On the outward shift of the neighbours, defect formation energy and maximum shift of a host atom of cadmium vacancies in crystals that contain sulfur

This table holds calculated outward shift of the neighbours, defect formation energy and maximum shift of a host atom for 7 cadmium vacancies in crystals that contain sulfur, obtained with PBEsol in VASP 6.6.1.

| crystal | crystal structure | defect | mean outward shift of neighbours (Å) | defect formation energy (eV) | max. shift of a host atom (Å) |
|---|---|---|---|---|---|
| ZnCd3S4 | P3m1 | Cd vacancy (site 1 of 3), cell of 31 atoms | −0.1 | 3.9 | 0.15 |
| MgZn2CdS4 | Amm2 | Cd vacancy, cell of 31 atoms | −0.2 | 3.9 | 0.17 |
| Cd2HgS3 | P3m1 | Cd vacancy (site 2 of 2), cell of 23 atoms | −0.1 | 3.7 | 0.20 |
| Cd6SeS5 | Cm | Cd vacancy (site 3 of 6), cell of 23 atoms | −0.1 | 3.8 | 0.22 |
| Cd3SeS2 | P3m1 | Cd vacancy (next to 3 S and 1 Se), cell of 23 atoms | −0.1 | 3.7 | 0.27 |
| Cd2SeS | P3m1 | Cd vacancy (site 2 of 6), cell of 35 atoms | −0.1 | 3.7 | 0.33 |
| CdHgTeS | P3m1 | Cd vacancy, +0.8% biaxial strain in the (0001) plane, cell of 35 atoms | −0.4 | 2.1 | 0.42 |

As a tendency, crystals with a higher defect formation energy showed a smaller maximum shift of a host atom. A counterexample was the Cd vacancy in Cd6SeS5 compared with the Cd vacancy in Cd2HgS3. Its defect formation energy of 3.8 eV exceeded the 3.7 eV of the Cd vacancy in Cd2HgS3, but its maximum shift of a host atom of 0.22 Å was larger than the 0.20 Å of the Cd vacancy in Cd2HgS3. The Cd vacancy in CdHgTeS had the largest maximum shift of a host atom, 0.42 Å, and the Cd vacancy in ZnCd3S4 the smallest, 0.15 Å.

We considered neutral defects only, and their energies refer to the pure elements as the source and sink of atoms.